The shear modulus, elastic constant C44 and elastic constant C12 of 15 crystals that contain titanium are collected here. Each value is the result of a calculation with MACE-MPA-0 in MACE 0.3.16.

| crystal | structure | shear modulus (GPa) | C44 (GPa) | C12 (GPa) |
|---|---|---|---|---|
| Ti3NbCN3 | R3m | 161.06 | 190.80 | 158 |
| TiVC2 | P4/mmm | 195.38 | 156.73 | 240 |
| TiO2 | rutile | 103.61 | 108.96 | 167 |
| HfTiSi2O8 | I-4m2 | 98.33 | 92.73 | 89 |
| BaEuTi2O6 | P4/mmm | 95.62 | 90.96 | 119 |
| TiCu9Pt2 | P4/mmm | 47.62 | 87.02 | 120 |
| TiAlCuRh | P4mm | 45.06 | 79.82 | 124 |
| Ti4SiGe | P-6m2 | 72.40 | 70.59 | 162 |
| TiCrC | P3m1 | 85.01 | 69.63 | 95 |
| TiAl3Ir2 | P-3m1 | 59.99 | 51.97 | 98 |
| TiNbAl3Co3 | R-3m | 62.79 | 51.31 | 91 |
| HfTiGe2O6 | P4/mmm | 60.52 | 41.96 | 154 |
| BaTiO3 | R3m | 49.02 | 37.62 | 67 |
| Ti3CuAgP6TeO24 | R3 | 32.17 | 26.14 | 51 |
| BaTiSe3 | cubic perovskite | 21.14 | 21.32 | 37 |

TiVC2 has the highest elastic constant C12 in the table, 240 GPa. The lowest elastic constant C12 belongs to BaTiSe3, at 37 GPa. The elastic constant C12 mostly follows the elastic constant C44. A higher elastic constant C44 usually comes with a higher elastic constant C12. Compare HfTiSi2O8 with HfTiGe2O6. With 92.73 GPa against 41.96 GPa, HfTiSi2O8 has the higher elastic constant C44. Its elastic constant C12, however, is lower, at 89 GPa against 154 GPa. Crystals that contain carbon, 3 in all, average 164 GPa in elastic constant C12, against 107 GPa for the rest.